Crystals of four elements: volume per atom, maximum zone-centre phonon frequency without LO shift, bulk modulus and shear modulus

The table lists the volume per atom, maximum zone-centre phonon frequency without LO shift, bulk modulus and shear modulus of 9 crystals of four elements, calculated with PBEsol in the unnamed plane-wave code.

| crystal | structure | volume per atom (Å³) | max. phonon at Γ, no LO shift (cm⁻¹) | bulk modulus (GPa) | shear modulus (GPa) |
|---|---|---|---|---|---|
| Ba2Ag2SbP | P-6m2 | 27.806 | 182.09 | 51 | 29 |
| IrRuWMo | Pmmm | 14.529 | 208.23 | 335 | 168 |
| Mg2GaAgSe4 | I-42m | 25.199 | 280.70 | 53 | 16 |
| Zn2Cd2TeS3 | R3m | 23.871 | 325.10 | 59 | 18 |
| Y2AlGaNi8 | Cmmm | 13.611 | 413.18 | 156 | 73 |
| ZrHfTi2N2 | Cmmm | 13.700 | 606.02 | 206 | 111 |
| Ca2LaRuO6 | R-3 | 13.793 | 695.07 | 128 | 56 |
| LaYGa2O6 | P4/mmm | 11.205 | 765.20 | 198 | 107 |
| HfTiGe2O8 | I-4 | 9.843 | 777.69 | 223 | 79 |

As a rule, a larger volume per atom goes with a lower maximum zone-centre phonon frequency without LO shift, though not in every case. Ca2LaRuO6 goes against this: its volume per atom is larger than that of Y2AlGaNi8 (13.793 Å³ against 13.611 Å³), yet its maximum zone-centre phonon frequency without LO shift is higher (695.07 cm⁻¹ against 413.18 cm⁻¹). Of all entries, HfTiGe2O8 has the highest maximum zone-centre phonon frequency without LO shift, at 777.69 cm⁻¹, and Ba2Ag2SbP the lowest, at 182.09 cm⁻¹. Mean maximum zone-centre phonon frequency without LO shift: 745.99 cm⁻¹ for the 3 crystals that contain oxygen, 335.89 cm⁻¹ for the rest.